This section turns to 13 films that contain gallium, whose ionisation energy, surface energy, mean nearest-neighbour distance and electron affinity were computed with r2SCAN as implemented in the unnamed plane-wave code and are listed in the table that follows.

```
crystal	crystal structure	film	ionisation energy (eV)	surface energy (J/m²)	mean nearest-neighbour distance (Å)	electron affinity (eV)
GaAlN2(11-20)	R3m	9.4 Å	5.832	2.26	1.86	3.36
Ga2In3As3P2(11-20)	R3m	4.1 Å	5.537	0.50	2.42	3.57
AlGa2InSb4(11-20)	R3m	4.4 Å	5.124	0.43	2.63	3.74
Ga5Sb3As2(100)	Imm2	8.4 Å	4.912	0.58	2.52	3.89
GaN(110)	zinc blende	6.4 Å	5.963	2.00	1.88	3.98
GaIn2P3(11-20)	P3m1	10.1 Å	5.449	0.71	2.44	4.07
AlGa3P2N2(010)	Cm	5.3 Å	5.554	1.07	1.99	4.32
InGaZnO4(11-20)	R3m	8.2 Å	6.224	1.25	1.94	4.33
GaIn4Sb3As2(010)	Cm	6.7 Å	4.914	0.49	2.65	4.42
GaInSbAs(11-20)	R3m	6.5 Å	4.989	0.44	2.57	4.62
Al2Ga2InSb5(11-20)	R3m	6.6 Å	4.951	0.57	2.67	4.64
GaInAg2Se4(100)	I-4	15.0 Å	5.885	0.61	2.47	5.22
GaInF6(11-20)	R-3	12.9 Å	10.125	0.85	1.89	6.04
```

Of all the crystals listed, GaInF6(11-20) shows the highest ionisation energy (10.125 eV), while the lowest ionisation energy belongs to Ga5Sb3As2(100) (4.912 eV). As a rough tendency, rather than a strict rule, the mean nearest-neighbour distance is smaller for those crystals whose ionisation energy is higher. An exception can be seen in InGaZnO4(11-20) compared with GaAlN2(11-20), since InGaZnO4(11-20) has a higher ionisation energy (6.224 eV as opposed to 5.832 eV) but a larger mean nearest-neighbour distance (1.94 Å as opposed to 1.86 Å). Another case runs against the trend. Although the ionisation energy of AlGa2InSb4(11-20) is higher than that of Ga5Sb3As2(100) (5.124 eV versus 4.912 eV), the mean nearest-neighbour distance of AlGa2InSb4(11-20) is larger, at 2.63 Å compared with 2.52 Å. Taken as a group, the 5 crystals that contain antimony show a mean ionisation energy of 4.978 eV, compared with 6.321 eV for the others. GaAlN2(11-20) and GaInAg2Se4(100) have nearly the same ionisation energy, 5.832 eV and 5.885 eV, yet their values of mean nearest-neighbour distance differ clearly, at 1.86 Å and 2.47 Å.